Films with (110) faces and their ionisation energy, minimum direct gap and electron affinity

The table holds calculated ionisation energy, minimum direct gap and electron affinity. It covers 21 films with (110) faces. The calculations used PBE0@PBE in GPAW 26.7.0. Structures: relaxed first with PBE, a separate method.

```
crystal          crystal structure                     film  ionisation energy (eV)  minimum direct gap (eV)  electron affinity (eV)
Na2LiGaAs2(110)               Cmce                    9.2 Å                   4.809                    2.170                     2.8
LiZnP(110)            half-Heusler                   10.2 Å                   5.039                    2.791                     2.4
GaSb(110)                        –  11 Å, Sb at the surface                   5.145                    1.809                     3.5
Ga5Sb3As2(110)                   –  11 Å, As at the surface                   5.272                    1.523                     3.8
SiGe(110)              zinc blende          7.9 Å, H-capped                   5.335                    2.609                     2.7
Pb6Te2SeS3(110)               P2/m                   11.5 Å                   5.408                    1.686                     3.7
HfGeTe4(110)                Cmc2_1                    7.7 Å                   5.460                    1.645                     3.8
SnS(110)                      Pnma                    3.8 Å                   6.010                    2.341                     3.7
SiC(110)               zinc blende          9.3 Å, H-capped                   6.052                    3.614                     2.4
AlAs(110)              zinc blende                   12.2 Å                   6.101                    2.922                     3.8
KI(110)                  CsCl type                   15.4 Å                   6.117                    4.682                     1.4
CdTe(110)              zinc blende                    7.0 Å                   6.130                    2.829                     3.3
AlB2P3(110)                 Cmc2_1                    5.2 Å                   6.280                    2.508                     4.0
BP(110)                          –   11 Å, P at the surface                   6.325                    2.590                     4.6
AgPS3(110)                    C2/m                   22.6 Å                   6.833                    3.465                     3.5
HfSnS4(110)                 I4_1/a                    4.4 Å                   6.966                    2.958                     4.0
SiSe2(110)                   I-42d                    8.0 Å                   7.243                    3.570                     3.7
LiPS3(110)                    C2/m                   22.5 Å                   7.490                    3.893                     3.7
LaNO4(110)                I4_1/amd                   10.0 Å                   7.860                    6.063                     1.8
CsKSnCl6(110)                F-43m                    3.7 Å                   8.514                    5.150                     3.4
SiO2(110)                      I-4                    6.3 Å                   9.940                    6.095                     3.9
```

As a rule, the ionisation energy is higher where the minimum direct gap is larger. The rule is not strict. Not every pair fits. For LiZnP(110) the minimum direct gap is 2.791 eV and the ionisation energy is 5.039 eV. For HfGeTe4(110) they are 1.645 eV and 5.460 eV. The ionisation energy of LiZnP(110) is lower, although its minimum direct gap is larger. SiC(110) and BP(110) form a further exception. With 3.614 eV, SiC(110) has a larger minimum direct gap than BP(110) with 2.590 eV. But the ionisation energy of SiC(110) is lower: 6.052 eV for SiC(110), 6.325 eV for BP(110).